**Table: density, density of states near the Fermi level, Fermi velocity and formation energy for crystals that contain carbon**

The table below lists the density, density of states near the Fermi level, Fermi velocity and formation energy of 7 crystals that contain carbon, all calculated with PBE in CP2K 2026.2.

| crystal | density (g/cm³) | DOS within 0.2 eV of the Fermi level (states/eV per atom) | mean Fermi velocity (×10⁵ m/s) | formation energy (eV/atom) |
|---|---|---|---|---|
| GeSnPbC (Pmm2) | 6.854 | 0.327 | 6.7 | 0.8345 |
| NbSiC2 (P-4m2) | 4.833 | 0.662 | 3.4 | 0.2211 |
| NbAlC2 (P4/mmm) | 5.663 | 0.238 | 4.8 | −0.0578 |
| TaNbC2 (P-3m1) | 10.427 | 0.450 | 4.2 | −0.2905 |
| TiWSiC (R3m) | 8.613 | 0.730 | 3.9 | −0.3654 |
| ZrMoC2 (R-3m) | 7.538 | 0.324 | 5.0 | −0.4730 |
| TiWC (P3m1) | 10.741 | 0.319 | 2.2 | −0.5108 |

On the whole, the density goes down as the formation energy goes up. Expect some exceptions. Take TaNbC2 (formation energy −0.2905 eV/atom, density 10.427 g/cm³) and ZrMoC2 (formation energy −0.4730 eV/atom, density 7.538 g/cm³). The first has the higher formation energy, but its density is higher, which goes against the trend. No crystal in the table has a formation energy above that of GeSnPbC (0.8345 eV/atom) or below that of TiWC (−0.5108 eV/atom).